Calculated minimum direct gap and mean nearest-neighbour distance of crystals of three elements

Using the unnamed code with r2SCAN+D3(BJ), I calculated the minimum direct gap and mean nearest-neighbour distance of 13 crystals of three elements, and these are the values. The mean atomic mass is taken from the formula and is not an output of the calculations.

| crystal | minimum direct gap (eV) | mean atomic mass (u) | mean nearest-neighbour distance (Å) |
|---|---|---|---|
| Ga7As6P (R3) | 1.273 | 69.18 | 2.4097 |
| CaCl2O4 (Ccce) | 3.009 | 25.00 | 1.6974 |
| BaSnF4 (P4/nmm) | 3.990 | 55.34 | 2.3167 |
| LaAlO3 (cubic perovskite) | 4.141 | 42.78 | 2.0444 |
| ZrPt3S8 (P-3m1) | 1.093 | 77.75 | 2.4104 |
| H8Se3C16 (P2_12_12_1) | 2.910 | 16.19 | 1.2591 |
| LiBiO2 (P-6m2) | 1.763 | 61.98 | 2.2691 |
| WSiO5 (I4mm) | 2.123 | 41.70 | 1.7086 |
| Li2ClF (P4/mmm) | 7.292 | 17.08 | 2.2821 |
| Au2SO4 (Fddd) | 1.554 | 70.00 | 1.6532 |
| ZnSi2H6 (P2_1/c) | 3.163 | 14.18 | 1.5892 |
| CuScO2 (P6_3/mmc) | 2.572 | 35.12 | 1.8897 |
| LiHO (P4/nmm) | 5.039 | 7.98 | 1.2851 |

Of all entries, Li2ClF shows the largest minimum direct gap, at 7.292 eV, while the smallest minimum direct gap belongs to ZrPt3S8, at 1.093 eV. As a tendency, the crystals whose minimum direct gap is larger have a lower mean atomic mass. LaAlO3 and H8Se3C16 go against this. LaAlO3 has the larger minimum direct gap of the two (4.141 eV against 2.910 eV), but its mean atomic mass of 42.78 u is higher than the 16.19 u of H8Se3C16. The 3 crystals that contain lithium have a mean minimum direct gap of 4.698 eV, the others one of 2.583 eV.